**Distance to the site's neighbours and change in volume per atom of point defects in crystals that contain germanium**

We look at the distance to the site's neighbours and change in volume per atom of 10 point defects in crystals that contain germanium. The numbers are calculated, not measured. The method is PET-OMat-S, and the program is UPET.

```
crystal    crystal structure                      defect  mean distance to neighbours (Å)  change in volume (%)
Mg2SiGeN4                 Pc  Bi-doped, cell of 32 atoms                             2.19                 3.861
Si3Ge3N8                  Pm                     6.25% C                             1.84                 1.286
Hf2Ge                 I4/mcm                    6.25% Zr                             3.22                 0.237
Si7Ge3                  Imm2                    6.67% As                             2.47                 0.014
Ta5Ge3                I4/mcm                    16.7% As                             2.81                −0.053
Ge7Sn                   Pmm2  As-doped, cell of 32 atoms                             2.56                −0.923
HfGeO4                P6_3mc   H-doped, cell of 36 atoms                             1.84                −1.109
Si8GeC7                   Pm                     14.3% N                             1.93                −1.148
LaIrGe3                 I4mm                    16.7% Si                             2.56                −1.737
Si4GeSn3               P-43m   C-doped, cell of 32 atoms                             2.01                −4.298
```

The largest change in volume per atom in the table is that of Bi-doped Mg2SiGeN4. The smallest is that of C-doped Si4GeSn3. Compare the distance to the site's neighbours with the change in volume per atom. No clear pattern connects the two in this table.